For 14 films with (001) faces, the band gap and electron affinity were calculated with LDA using SIESTA and are given below.

```
crystal          crystal structure                     film  band gap (eV)  electron affinity (eV)
AgCl(001)                        –   8 Å, Ag at the surface            1.1                    4.41
Na3Li2Cl5(001)                   –  14 Å, Li at the surface            5.0                    2.14
Ge(001)                    diamond          4.3 Å, H-capped            2.2                    3.23
MgO(001)                 rock salt                   12.6 Å            4.1                    1.26
Li2TiF6(001)              P4_2/mnm                   17.8 Å            4.6                    3.64
TiO2(001)                     C2/m                    6.3 Å            2.5                    4.48
Li3Ag2F5(001)                    –  10 Å, Ag at the surface            0.2                    4.79
ZnF2(001)                   rutile                    4.7 Å            4.3                    3.43
Si(001)                    diamond          8.2 Å, H-capped            1.3                    3.87
Sn(001)                    diamond          4.9 Å, H-capped            1.7                    3.75
Sr2Ca3Cl10(001)                  –  10 Å, Sr at the surface            5.0                    1.13
Na2AgCl3(001)                    –   8 Å, Na at the surface            2.2                    2.32
NaCl(001)                rock salt                   11.2 Å            5.3                    1.37
HfO2(001)                        –   8 Å, Hf at the surface            3.2                    2.18
```

In most cases, the electron affinity is smaller where the band gap is larger. An exception is formed by Li2TiF6(001) and Na2AgCl3(001): Li2TiF6(001) has the larger band gap (4.6 eV against 2.2 eV), yet its electron affinity is larger (3.64 eV against 2.32 eV). A further exception is formed by TiO2(001) and Sn(001): TiO2(001) has the larger band gap of the two (2.5 eV against 1.7 eV), yet its electron affinity is larger than that of Sn(001) (4.48 eV against 3.75 eV). Among the crystals listed, Li3Ag2F5(001) has the largest electron affinity, at 4.79 eV, and Sr2Ca3Cl10(001) the smallest, at 1.13 eV. The 3 crystals that contain sodium have a mean electron affinity of 1.94 eV, against 3.29 eV for the remaining ones.